For 7 crystals that contain arsenic, the elastic constant C44, maximum zone-centre phonon frequency without LO shift and band gap were calculated with PBEsol+D3 using SIESTA 5.4.2, and the results are collected in the table below.

```
crystal	structure	C44 (GPa)	max. phonon at Γ, no LO shift (cm⁻¹)	band gap (eV)
Ca2AsBr	R-3m	27.51	248.4	1.362
Ca2AsCl	R-3m	26.55	247.6	1.272
Al3SbAsP	P3m1	31.49	426.1	0.439
AlTlAsP	R3m	26.04	423.3	0.298
CuAsN2	I-42d	77.02	679.5	0.000
Sr2Au2AsP	P-6m2	32.54	215.2	0.000
InAs	zinc blende	34.68	221.4	0.000
```

As a rule, though not in every case, the elastic constant C44 is lower where the band gap is larger. Ca2AsBr and AlTlAsP go against this tendency. Ca2AsBr has the larger band gap (1.362 eV against 0.298 eV), yet its elastic constant C44 is higher (27.51 GPa against 26.04 GPa). The highest elastic constant C44 in the table belongs to CuAsN2, at 77.02 GPa, and the lowest to AlTlAsP, at 26.04 GPa.